We calculated the ionisation energy, band gap and electron affinity of 12 films with (100) faces with HSE06@PBE in GPAW. The table gives the values. The geometries came from an earlier relaxation with PBEsol.

```json
[
  {"crystal": "HfSiO4(100)", "crystal structure": "Pmn2_1", "film": "7.5 Å", "ionisation energy (eV)": 7.429, "band gap (eV)": 5.16, "electron affinity (eV)": 2.27},
  {"crystal": "MgGeN2(100)", "crystal structure": "Pna2_1", "film": "5.5 Å", "ionisation energy (eV)": 5.799, "band gap (eV)": 2.74, "electron affinity (eV)": 3.06},
  {"crystal": "HfO2(100)", "crystal structure": "–", "film": "8 Å, O at the surface", "ionisation energy (eV)": 8.401, "band gap (eV)": 5.88, "electron affinity (eV)": 2.52},
  {"crystal": "Cd2PbS3(100)", "crystal structure": "Imm2", "film": "4.2 Å", "ionisation energy (eV)": 6.169, "band gap (eV)": 3.39, "electron affinity (eV)": 2.78},
  {"crystal": "Si5Ge(100)", "crystal structure": "I-4m2", "film": "7.8 Å, H-capped", "ionisation energy (eV)": 5.069, "band gap (eV)": 1.88, "electron affinity (eV)": 3.19},
  {"crystal": "Si2CN4(100)", "crystal structure": "Aea2", "film": "13.8 Å", "ionisation energy (eV)": 7.470, "band gap (eV)": 5.16, "electron affinity (eV)": 2.31},
  {"crystal": "SnSiO4(100)", "crystal structure": "I-4", "film": "5.3 Å", "ionisation energy (eV)": 9.056, "band gap (eV)": 4.29, "electron affinity (eV)": 4.77},
  {"crystal": "SiO2(100)", "crystal structure": "I4_1/amd", "film": "3.5 Å", "ionisation energy (eV)": 9.469, "band gap (eV)": 6.95, "electron affinity (eV)": 2.52},
  {"crystal": "K2MgCl4(100)", "crystal structure": "I4/mmm", "film": "9.8 Å", "ionisation energy (eV)": 7.299, "band gap (eV)": 5.88, "electron affinity (eV)": 1.42},
  {"crystal": "Al3Sb2P(100)", "crystal structure": "Imm2", "film": "6.3 Å", "ionisation energy (eV)": 5.509, "band gap (eV)": 0.64, "electron affinity (eV)": 4.87},
  {"crystal": "GeSnO4(100)", "crystal structure": "P-42_1m", "film": "9.2 Å", "ionisation energy (eV)": 9.371, "band gap (eV)": 3.30, "electron affinity (eV)": 6.07},
  {"crystal": "Zn3Se2S(100)", "crystal structure": "Cmc2_1", "film": "17.6 Å", "ionisation energy (eV)": 6.512, "band gap (eV)": 3.02, "electron affinity (eV)": 3.50}
]
```

The largest band gap in the table was found for SiO2(100) (6.95 eV), the smallest band gap for Al3Sb2P(100) (0.64 eV). Across the table, the band gap was generally larger for crystals whose ionisation energy was higher. GeSnO4(100) did not follow this tendency. Its ionisation energy was higher than that of K2MgCl4(100) (9.371 eV against 7.299 eV), yet its band gap was smaller, at 3.30 eV against 5.88 eV.